Below are the substitution energy and change in volume per atom of 12 point defects in crystals that contain calcium. All values come from calculations with PBE in VASP.

```
crystal     crystal structure                      defect  substitution energy (eV)  change in volume (%)
Ca2NCl                  P-3m1   S-doped, cell of 36 atoms                    -0.588                  2.84
Ca3Ag3BiP2                P-6  Ge-doped, cell of 27 atoms                     1.194                  1.01
CaCuP                P6_3/mmc  Cd-doped, cell of 24 atoms                     1.456                  3.17
Ca3Hg3As2P                 P3  Ge-doped, cell of 27 atoms                     0.497                  0.00
CaLi3MnN3                 R-3  Cu-doped, cell of 32 atoms                     3.448                  0.11
CaMgF4                 I4_1md  Al-doped, cell of 24 atoms                     4.443                 -3.07
CaMgAsBr                 Pmm2   S-doped, cell of 32 atoms                    -0.869                 -0.72
CaRh2             cubic Laves  Pt-doped, cell of 24 atoms                    -0.993                  0.31
Ca4AlBi                  P4mm   Y-doped, cell of 24 atoms                     0.560                 -1.69
Ca3PbF8                 Pm-3m   S-doped, cell of 24 atoms                     6.161                  5.32
CaAl2InAs                P3m1  Zn-doped, cell of 30 atoms                    -0.052                 -0.23
Ca3TeC                  Pm-3m   I-doped, cell of 35 atoms                     1.134                  0.44
```

No clear connection between the change in volume per atom and the substitution energy can be read from this table. We consider neutral defects only, and the energies assume that atoms are exchanged with the pure elements.